The table lists the linear thermal expansion coefficient at 300 K, bulk modulus and volume per atom of 8 crystals that contain silicon. All values were calculated with PBEsol in VASP 6.6.1.

| crystal | linear thermal expansion at 300 K (×10⁻⁶/K) | bulk modulus (GPa) | volume per atom (Å³) |
|---|---|---|---|
| TaBeSi (P6_3/mmc) | 8 | 191.5 | 12.6 |
| NbPtSi (Pnma) | 8 | 235.7 | 15.0 |
| MoSiAs (P4/nmm) | 10 | 177.7 | 15.1 |
| Hf3SiO8 (Immm) | 4 | 232.7 | 11.2 |
| SiC (wurtzite) | 2 | 222.1 | 10.4 |
| HfSiO4 (I4_1/a) | 4 | 256.9 | 9.6 |
| ScCu2Si2 (I4/mmm) | 11 | 133.5 | 14.3 |
| HfRuSi (Pnma) | 6 | 208.8 | 15.5 |

The bulk modulus of HfSiO4 is the highest in this set, at 256.9 GPa. At the other end, ScCu2Si2 has a bulk modulus of 133.5 GPa. In this table, the linear thermal expansion coefficient at 300 K mostly falls as the bulk modulus rises. A few crystals may depart from this.

NbPtSi and SiC run against this trend. NbPtSi has the higher bulk modulus (235.7 GPa against 222.1 GPa). Yet its linear thermal expansion coefficient at 300 K is larger, at 8 ×10⁻⁶/K against 2 ×10⁻⁶/K. Of the crystals listed, 3 contain hafnium. These have a mean bulk modulus of 232.8 GPa, compared with 192.1 GPa for the remainder.